Volume per atom and formation energy for crystals that contain selenium

We calculated the volume per atom and formation energy of 12 crystals that contain selenium with PBE+D3(BJ), using GPAW, and the results are listed below.

| crystal | structure | volume per atom (Å³) | formation energy (eV/atom) |
|---|---|---|---|
| HfTiSe2S2 | P3m1 | 21.2 | −1.375 |
| Hf4TeSe6S | Pm | 24.5 | −1.310 |
| Hf3TeSe5 | Cm | 25.1 | −1.243 |
| Hf4Te3Se3S2 | P3m1 | 25.2 | −1.225 |
| Mo2SeS3 | Pm | 17.9 | −0.933 |
| TiTaSe4 | P-3m1 | 21.2 | −0.900 |
| K2Al2Se3S | P3m1 | 27.1 | −0.887 |
| HfNbPtSe6 | P3m1 | 22.0 | −0.810 |
| NbSnSeS3 | Pm | 21.9 | −0.718 |
| In3Sb3Te4SeS4 | Cm | 26.6 | −0.340 |
| Re4Se5S3 | P3m1 | 18.0 | −0.226 |
| As2Se3 | P2_1/c | 23.9 | −0.088 |

Knowing the formation energy of one of these crystals tells you little about its volume per atom. K2Al2Se3S comes out on top in volume per atom, at 27.1 Å³, while Mo2SeS3 sits at the bottom with 17.9 Å³. Averaged over the 4 crystals that contain tellurium, the volume per atom is 25.4 Å³, compared with 21.6 Å³ for the rest.